Volume per atom and formation energy of selected crystals that contain silicon

All values below are calculated results, not measurements: volume per atom and formation energy of 13 crystals that contain silicon, obtained with LDA using CP2K.

```
crystal     structure  volume per atom (Å³)  formation energy (eV/atom)
ZnSiB2C        Pmn2_1                 12.06                      0.4564
Si3Ge11Sn2         Pm                 22.64                      0.0629
Si8Sn5C           R3m                 22.54                      0.4034
VMoSi4           Cmme                 12.69                     −0.4998
Si7Ge3Sn2          Cm                 21.93                      0.1021
Si5GeSn2         Cmm2                 22.78                      0.1016
Si3Ge3N8           C2                 10.13                     −0.9192
Si3Ge4Sn3          Cm                 23.94                      0.0828
Si5GeN8           I-4                  9.65                     −1.2476
Ni3Si5P          P3m1                 12.83                     −0.3310
Mg2SiO4        I4/mmm                  8.99                     −2.7152
Ni3Si2Ge         Pmm2                 11.45                     −0.3691
Mg3SiSe          P3m1                 21.26                     −0.2727
```

Crystals with a higher formation energy tend to have a larger volume per atom as well, though not without exceptions. The tendency breaks for ZnSiB2C and Si3Ge11Sn2. Although the formation energy of ZnSiB2C (0.4564 eV/atom) is higher than that of Si3Ge11Sn2 (0.0629 eV/atom), the volume per atom of ZnSiB2C (12.06 Å³) is smaller than that of Si3Ge11Sn2 (22.64 Å³). Another case of this kind concerns Si8Sn5C and Si3Ge4Sn3. Of the two, Si8Sn5C has the higher formation energy, 0.4034 eV/atom as opposed to 0.0828 eV/atom, whereas its volume per atom is smaller: 22.54 Å³ against 23.94 Å³ for Si3Ge4Sn3. The formation energy of ZnSiB2C is the highest in the set (0.4564 eV/atom), and that of Mg2SiO4 is the lowest (−2.7152 eV/atom).